Point defects in crystals that contain zinc: maximum gap near the Fermi level and distance to the site's neighbours

This table contains calculated values of the maximum gap near the Fermi level and distance to the site's neighbours for 10 point defects in crystals that contain zinc. The calculations were made with PBEsol in VASP.

| crystal | crystal structure | defect | max. gap near the Fermi level (eV) | mean distance to neighbours (Å) |
|---|---|---|---|---|
| Mg2Zn4Te3S3 | P3m1 | Cl-doped, cell of 36 atoms | 0.44 | 2.6631 |
| Zn2TeSe | P2 | I-doped, cell of 24 atoms | 0.45 | 2.9485 |
| NbZn2BiN4 | Pm | Pb-doped, −0.75% biaxial strain in the (010) plane, cell of 32 atoms | 0.53 | 2.4153 |
| MgZn3O4 | P3m1 | Y-doped, cell of 32 atoms | 0.93 | 2.1164 |
| HfZnCu2Se4 | I-4 | Al-doped, cell of 32 atoms | 1.06 | 2.4262 |
| ZnGeO3 | R3c | 25% Bi | 1.10 | 2.3091 |
| MgZn2O3 | Cm | Al-doped, cell of 36 atoms | 1.51 | 1.8022 |
| ZnS | I-4m2 | 12.5% P, −1% biaxial strain in the (001) plane | 1.72 | 2.2922 |
| MgZnO2 | I2_12_12_1 | Ga-doped, −1% biaxial strain in the (100) plane, cell of 32 atoms | 1.80 | 1.8926 |
| ZnGa2O4 | spinel | Al-doped, cell of 28 atoms | 2.31 | 1.8370 |

Where the distance to the site's neighbours is larger, the maximum gap near the Fermi level is usually smaller. ZnGeO3 with 25% Bi does not follow this tendency. Compared with Y-doped MgZn3O4, it has the larger distance to the site's neighbours (2.3091 Å against 2.1164 Å), but the larger maximum gap near the Fermi level (1.10 eV against 0.93 eV). Al-doped ZnGa2O4 has the largest maximum gap near the Fermi level of the table, 2.31 eV, and Cl-doped Mg2Zn4Te3S3 the smallest, 0.44 eV.